We calculated the maximum gap near the Fermi level and maximum atomic spin moment of 12 point defects in crystals that contain tantalum. The method was r2SCAN, and the program was VASP 6.6.1. The results fill the table below.

```
crystal,crystal structure,defect,max. gap near the Fermi level (eV),max. spin moment of an atom (μB)
YScTa2O8,P2,12.5% F,3.2,0.32
LaYTa2O8,C2,"Ta vacancy (site 1 of 2), cell of 23 atoms",3.1,0.38
TaNbAl2O8,Pnc2,"Al-on-Nb antisite, cell of 48 atoms",2.8,0.56
LuYTa2O8,C2,"far pair of N dopants, cell of 24 atoms",2.6,0.53
MgTaNbO6,P-42_1m,"W-doped, cell of 36 atoms",2.5,0.43
Ba2LaTaO6,R-3,"Mo-doped, cell of 40 atoms",2.4,0.77
TaVO5,P4/nmm,"Ti-doped, cell of 28 atoms",2.3,0.09
Sc2TaNbO8,P2,"Nb interstitial, cell of 25 atoms",2.2,0.97
TaAlO4,Pbcn,"Ta vacancy, cell of 47 atoms",2.0,0.99
Ta2NbSbO10,Cm,5% N,1.4,0.57
TaNbV2O10,Pm,5% N,0.7,0.58
Ta2O5,Pmmn,12.5% Rh,0.7,0.88
```

Compare the Al-on-Nb antisite in TaNbAl2O8 and Ta2NbSbO10 with 5% N. Their maximum atomic spin moment barely differs: 0.56 μB against 0.57 μB. Their maximum gap near the Fermi level does: 2.8 eV against 1.4 eV. There is a clear trend. A larger maximum atomic spin moment tends to come with a smaller maximum gap near the Fermi level. A few crystals may break it. The tendency does not hold for the Al-on-Nb antisite in TaNbAl2O8 and Ti-doped TaVO5. With 0.56 μB against 0.09 μB, the Al-on-Nb antisite in TaNbAl2O8 has the larger maximum atomic spin moment, but with 2.8 eV against 2.3 eV, its maximum gap near the Fermi level is larger.